Notes on crystals with the cubic Laves structure: volume per atom and formation energy

This table lists the volume per atom and formation energy of 14 crystals with the cubic Laves structure. All values were calculated with PET-OMat-S in UPET.

```
crystal,volume per atom (Å³),formation energy (eV/atom)
TaBe2,11.54,-0.218
ZrCo2,13.69,-0.326
MgCu2,14.38,-0.141
ZrFe2,14.48,-0.292
LuNi2,14.60,-0.515
Ir2W,15.69,0.285
ThFe2,16.70,-0.013
NbMo2,17.29,0.115
ZrW2,18.76,-0.134
Au2Ge,20.06,0.190
Zn2Pb,21.22,0.089
CaGa2,21.26,-0.443
BaAl2,25.95,-0.199
KBi2,36.82,-0.305
```

In this table, the volume per atom and the formation energy show no clear relation. The volume per atom spans a range from 11.54 Å³ for TaBe2 to 36.82 Å³ for KBi2.